The densities of states near the Fermi level of crystals of space group P3m1 that contain nitrogen

For 10 crystals of space group P3m1 that contain nitrogen we have calculated the densities of states near the Fermi level with PBE, using GPAW 26.7.0, and the results are collected in the following table. The crystal structures had been relaxed beforehand with another method, PBEsol. The mean atomic mass in the table is not a result of the calculations. It follows directly from the formula.

| crystal | DOS within 0.2 eV of the Fermi level (states/eV per atom) | mean atomic mass (u) |
|---|---|---|
| Nb3VC2N2 | 0.582 | 47.7 |
| Ti2MnCN2 | 0.533 | 31.8 |
| TaV2CN2 | 0.504 | 53.8 |
| ZrTiVN3 | 0.499 | 38.7 |
| TaNb2CN2 | 0.395 | 67.8 |
| Ti2NbCN2 | 0.365 | 38.1 |
| Zr2NbCN2 | 0.312 | 52.6 |
| Hf2NbCN2 | 0.291 | 81.7 |
| In3Sb2N | 0.260 | 100.3 |
| HfNbCN | 0.172 | 74.4 |

As a broad tendency, the crystals with the higher mean atomic mass are those with the lower density of states near the Fermi level, but the tendency admits exceptions. The tendency does not hold for TaV2CN2 and Ti2NbCN2. Here the crystal with the higher mean atomic mass, TaV2CN2 (53.8 u against 38.1 u), has the higher density of states near the Fermi level: 0.504 states/eV per atom against 0.365 states/eV per atom. The highest density of states near the Fermi level in the table belongs to Nb3VC2N2 (0.582 states/eV per atom), the lowest to HfNbCN (0.172 states/eV per atom). Along the series Ti2NbCN2 0.365 states/eV per atom, Zr2NbCN2 0.312 states/eV per atom, Hf2NbCN2 0.291 states/eV per atom, in which a single element moves down its group, the density of states near the Fermi level goes down with every step.